### Table of Poisson's ratio and formation energy for crystals of space group P3m1 that contain sulfur

The table below gives the Poisson's ratio and formation energy of 9 crystals of space group P3m1 that contain sulfur, as calculated with PET-OMAD-S in UPET. The mean atomic mass is not a result of the calculations but follows directly from the formula.

```
crystal,Poisson's ratio,formation energy (eV/atom),mean atomic mass (u)
Zn2BeS3,0.2918,-0.884,39.33
Zn2BeSeS2,0.2947,-0.802,47.14
Zn3CdTeS3,0.3264,-0.617,66.54
Zn2CdHgSe2S2,0.3466,-0.550,83.23
Zn2HgTeS2,0.3504,-0.433,87.18
Zn2Hg2TeS3,0.3583,-0.370,94.47
MgCd3Te2S2,0.3609,-0.647,85.11
Mg3Cd3Se5S,0.3761,-0.904,69.76
Cd2HgS3,0.3795,-0.483,86.93
```

The formation energy ranges from −0.904 eV/atom for Mg3Cd3Se5S to −0.370 eV/atom for Zn2Hg2TeS3. Where the formation energy is higher, the mean atomic mass is mostly higher too. This does not hold for Zn2BeSeS2 and Mg3Cd3Se5S. The formation energy of Zn2BeSeS2 is higher (−0.802 eV/atom against −0.904 eV/atom), but its mean atomic mass is lower, at 47.14 u against 69.76 u. The mean formation energy is −0.459 eV/atom among the 4 crystals that contain mercury and −0.771 eV/atom among the others.